# Work function and net spin moment per atom across films that contain rhodium

Table entries give the work function and net spin moment per atom for 10 films that contain rhodium. These values come from r2SCAN calculations carried out in VASP. The geometries used here come from an earlier relaxation with PBEsol.

```
crystal          crystal structure                     film  work function (eV)  net moment per atom (μB)
CoRh(11-20)                   R-3m                    6.5 Å                4.40                       1.4
FeRh(110)                CsCl type                    8.4 Å                4.84                       2.2
Co4Rh(110)                    I4/m                    4.0 Å                4.21                       1.8
CoNi2Cu2Rh(100)                  –  12 Å, Rh at the surface                5.37                       0.6
MgFeRh2(110)                     –   8 Å, Mg at the surface                4.20                       1.2
MnRh2Sn(110)               Heusler                    8.8 Å                4.60                       1.2
MnRh2Ge(110)               Heusler                    4.3 Å                4.61                       1.2
EuRh2As2(100)               I4/mmm                    4.0 Å                4.63                       1.4
TiFeRh2(110)                     –   8 Å, Ti at the surface                4.61                       1.0
VRh2Sn(100)                 I4/mmm                    6.0 Å                4.39                       0.5
```

The net spin moment per atom ranges from 0.5 μB for VRh2Sn(100) to 2.2 μB for FeRh(110). In this table, the work function and the net spin moment per atom show no clear relation.